## The minimum direct gaps of crystals that contain oxygen

The table lists the calculated minimum direct gaps of 13 crystals that contain oxygen, obtained at the PBE level with SIESTA. The structures used here had first been relaxed with LDA. Unlike the other columns, the mean atomic mass required no calculation beyond the formula.

| crystal | structure | minimum direct gap (eV) | mean atomic mass (u) |
|---|---|---|---|
| Mg2TiO4 | P4_122 | 3.6 | 23 |
| ScZnAlO4 | R3m | 3.6 | 29 |
| NbAlO4 | P-4m2 | 2.2 | 31 |
| RbVCrO6 | Imma | 1.1 | 32 |
| TaNbB2O8 | I-4m2 | 3.1 | 35 |
| ZrO2 | P2_1/c | 3.7 | 41 |
| ScTaO4 | Pc | 3.1 | 48 |
| LuScO3 | P3m1 | 4.0 | 54 |
| Cr2Ag6BrClO8 | P4mm | 1.3 | 55 |
| La2GaInO6 | R-3 | 3.7 | 56 |
| Ba2ScTaO6 | P4/mmm | 1.2 | 60 |
| Hf3SnO8 | Amm2 | 3.2 | 65 |
| Ba2TaSbO6 | Fm-3m | 1.7 | 67 |

Across these crystals, the minimum direct gap and the mean atomic mass appeared to vary independently. Among these crystals, LuScO3 had the largest minimum direct gap, at 4.0 eV, and RbVCrO6 the smallest, at 1.1 eV.